Calculated lattice parameter a and density for crystals of space group I4_1/a

I calculated the lattice parameter a and density of 12 crystals of space group I4_1/a with SevenNet-l3i5. The program used was SevenNet. The results are collected in the table. The mean atomic mass depends only on the chemical formula. It is therefore not a calculated property.

| crystal | a (Å) | mean atomic mass (u) | density (g/cm³) |
|---|---|---|---|
| HfGeSe4 | 6.394 | 94.50 | 6.65 |
| BiAsSe4 | 6.351 | 99.96 | 6.21 |
| HfSnS4 | 6.267 | 70.91 | 5.50 |
| YMn2O4 | 5.768 | 37.54 | 5.32 |
| SrMoO4 | 5.487 | 41.26 | 4.48 |
| MgCu2O4 | 5.453 | 30.77 | 5.10 |
| LaNbO4 | 5.446 | 49.30 | 5.64 |
| GdNbO4 | 5.304 | 52.36 | 6.57 |
| ZrSnO4 | 5.154 | 45.66 | 6.35 |
| CaSeO4 | 5.123 | 30.51 | 3.89 |
| ZrGeO4 | 4.928 | 37.98 | 5.81 |
| ZrSiO4 | 4.786 | 30.55 | 4.99 |

The lattice parameter a ranges from 4.786 Å for ZrSiO4 to 6.394 Å for HfGeSe4. When the lattice parameter a is larger, the mean atomic mass is usually higher too. One exception can be seen when YMn2O4 is compared with GdNbO4. YMn2O4 has the larger lattice parameter a, 5.768 Å against 5.304 Å. But its mean atomic mass is lower, 37.54 u against 52.36 u. One element changes down its group in the series ZrSiO4 4.786 Å, ZrGeO4 4.928 Å, ZrSnO4 5.154 Å. Along this series, the lattice parameter a grows at each step.